**Ionisation energy, electron affinity and band gap in a set of films with (001) faces**

This table collects calculated ionisation energy, electron affinity and band gap for 15 films with (001) faces, obtained with r2SCAN in the unnamed plane-wave code.

```
crystal           crystal structure                     film  ionisation energy (eV)  electron affinity (eV)  band gap (eV)
LaAs2(001)                   P2_1/c                   10.2 Å                    3.65                     3.2            0.5
Pb2TeSe(001)                   C2/m                    7.3 Å                    4.24                     3.7            0.5
Li9Bi2Sb(001)                  Immm                   21.0 Å                    4.05                     3.1            1.0
Sr2NF(001)                    Fd-3m                    7.9 Å                    2.49                     1.4            1.1
Si3Ge2(001)                    C2/m         16.1 Å, H-capped                    4.83                     3.7            1.2
LaBiO4(001)                    C2/c                    6.2 Å                    5.68                     4.4            1.2
Sr10Br2N5F3(001)                  –  13 Å, Br at the surface                    3.91                     2.5            1.4
GeSnO4(001)                  P2_1/c                    5.1 Å                    7.63                     6.0            1.6
BaTiS4(001)                    C2/c                    5.6 Å                    5.38                     3.5            1.8
ZnSnO3(001)                    C2/m                   17.6 Å                    7.97                     6.0            2.0
ZnGeO3(001)                    Pnma                    7.5 Å                    7.31                     5.3            2.0
ScAl2InO6(001)               P2_1/c                    7.7 Å                    6.13                     4.0            2.1
TiO2(001)                    P2_1/c                    7.5 Å                    8.04                     4.7            3.3
Na2Be2O3(001)                P2_1/c                    4.9 Å                    4.94                     1.4            3.6
Zr3HfO8(001)                   Immm                    6.9 Å                    7.70                     3.4            4.3
```

The ionisation energy and the electron affinity tend to rise together: a higher ionisation energy usually goes with a larger electron affinity. Zr3HfO8(001) and LaBiO4(001) break the pattern. The ionisation energy is 7.70 eV for Zr3HfO8(001) and 5.68 eV for LaBiO4(001), yet the electron affinity of Zr3HfO8(001), 3.4 eV, is smaller than the 4.4 eV of LaBiO4(001). Another exception is found for Na2Be2O3(001). With 4.94 eV, its ionisation energy is higher than the 3.65 eV of LaAs2(001), but its electron affinity (1.4 eV) is smaller than that of LaAs2(001) (3.2 eV). With an ionisation energy of 7.63 eV, GeSnO4(001) is very close to Zr3HfO8(001) (7.70 eV), but its electron affinity of 6.0 eV differs clearly from the 3.4 eV of Zr3HfO8(001).